Arsenic-doped crystals that contain oxygen: maximum atomic spin moment and gap between filled and empty levels

For this part of the report, 15 arsenic-doped crystals that contain oxygen were calculated with HSE06 in VASP, and their maximum atomic spin moment and gap between filled and empty levels are given in the table. The crystal structures used here had been relaxed beforehand with r2SCAN.

```
crystal	crystal structure	defect	max. spin moment of an atom (μB)	gap between filled and empty levels (eV)
Mg2SiO4	spinel	As-doped, cell of 28 atoms	0.414	0.0
LaGaS2O	Pbcm	As-doped, cell of 40 atoms	0.303	1.1
Ni2SiO4	spinel	As-doped, cell of 56 atoms	1.715	1.5
PbTiO3	P4mm	As-doped, cell of 40 atoms	0.273	1.4
SrCaO2	R-3m	As-doped, cell of 28 atoms	0.366	1.1
ZnAg2SiO4	Pc	As-doped, cell of 32 atoms	0.226	0.8
ZnAlNO	Pmc2_1	As-doped, cell of 32 atoms	0.323	1.0
MgO	rock salt	As-doped, cell of 54 atoms	0.375	0.6
Cu2O	Pn-3m	As-doped, cell of 24 atoms	0.494	0.4
SrO	rock salt	As-doped, cell of 32 atoms	0.364	0.0
CaO	rock salt	As-doped, cell of 32 atoms	0.370	0.0
AlCuO2	P6_3/mmc	As-doped, cell of 32 atoms	0.232	0.0
GaInO3	P6_3/mmc	As-doped, cell of 30 atoms	0.346	0.0
Sn2SeO3	R-3m	As-doped, cell of 24 atoms	0.333	0.7
La3SO3	R-3	As-doped, cell of 28 atoms	0.029	0.3
```

Within this set of crystals, maximum atomic spin moment and gap between filled and empty levels showed no clear connection. Although the maximum atomic spin moment of As-doped SrCaO2 (0.366 μB) was very close to that of As-doped CaO (0.370 μB), the gap between filled and empty levels was clearly different: 1.1 eV for As-doped SrCaO2 and 0.0 eV for As-doped CaO.